Maximum gap near the Fermi level and defect formation energy of point defects in crystals that contain selenium

The maximum gap near the Fermi level and defect formation energy of 13 point defects in crystals that contain selenium fill the table below. None of these numbers is measured. CP2K 2026.2 computes them all with LDA.

| crystal | crystal structure | defect | max. gap near the Fermi level (eV) | defect formation energy (eV) |
|---|---|---|---|---|
| Cd4Te2SeS | Pmm2 | S vacancy, cell of 31 atoms | 1.030 | 2.72 |
| Ge3TeSeS | P3m1 | Se vacancy, cell of 23 atoms | 0.349 | 2.34 |
| GaCu2BSe4 | I-4 | Ga vacancy, cell of 31 atoms | 0.977 | 2.13 |
| CdHgTeSe | Pmm2 | Se vacancy, cell of 31 atoms | 0.566 | 2.21 |
| BiSbSe3 | – | Bi vacancy, sheet, cell of 34 atoms | 0.691 | 2.90 |
| Zn3SeS2 | P3m1 | Zn interstitial, cell of 37 atoms | 0.892 | 3.04 |
| BiSb3Te5Se | R3m | Sb interstitial, cell of 31 atoms | 0.227 | 2.32 |
| Zn2TeSe | R3m | Te-on-Se antisite, +0.5% biaxial strain in the (0001) plane, cell of 28 atoms | 0.647 | 0.36 |
| InSe | P6_3/mmc | In-on-Se antisite, cell of 32 atoms | 0.284 | 3.52 |
| Cd2TeSe | P-4m2 | Se interstitial, +2% biaxial strain in the (001) plane, cell of 33 atoms | 0.517 | 0.80 |
| SiSe2 | Ibam | Se vacancy, cell of 47 atoms | 1.340 | 1.54 |
| MoTeSe | P-6m2 | Se-on-Te antisite, −0.75% biaxial strain in the (0001) plane, cell of 24 atoms | 0.642 | -0.86 |
| SnBiSbSe4 | R3m | Sn-on-Bi antisite, cell of 28 atoms | 0.258 | -0.01 |

The maximum gaps near the Fermi level scatter without a clear trend when we order the crystals by defect formation energy. Between the Sb interstitial in BiSb3Te5Se, at 0.227 eV, and the Se vacancy in SiSe2, at 1.340 eV, lie the maximum gaps near the Fermi level of all the other crystals.

The defects are neutral, and their energies refer to atoms exchanged with the pure elements.